**Films with (11-20) faces and their density of states near the Fermi level, surface energy and work function**

The table below lists density of states near the Fermi level, surface energy and work function for 7 films with (11-20) faces. All values were calculated with r2SCAN+SOC in the unnamed plane-wave code.

| crystal | crystal structure | film | DOS within 0.2 eV of the Fermi level (states/eV per atom) | surface energy (J/m²) | work function (eV) |
|---|---|---|---|---|---|
| V6Mo(11-20) | R-3 | 11.1 Å | 1.43 | 3.090 | 4.2 |
| MoP(11-20) | WC type | 8.1 Å | 0.85 | 2.615 | 4.6 |
| BaPdAs(11-20) | P-6m2 | 10.8 Å | 0.75 | 0.857 | 3.3 |
| Zr2S(11-20) | CdI2 type | 10.6 Å | 0.73 | 1.757 | 3.3 |
| AgPtBi2(11-20) | P-3m1 | 8.9 Å | 0.52 | 0.636 | 4.4 |
| SrAlGe(11-20) | P-6m2 | 12.9 Å | 0.32 | 0.839 | 3.7 |
| Si6GeC(11-20) | R3m | 9.2 Å | 0.23 | 1.351 | 5.1 |

Sorting by density of states near the Fermi level doesn't bring the work function into any clear order.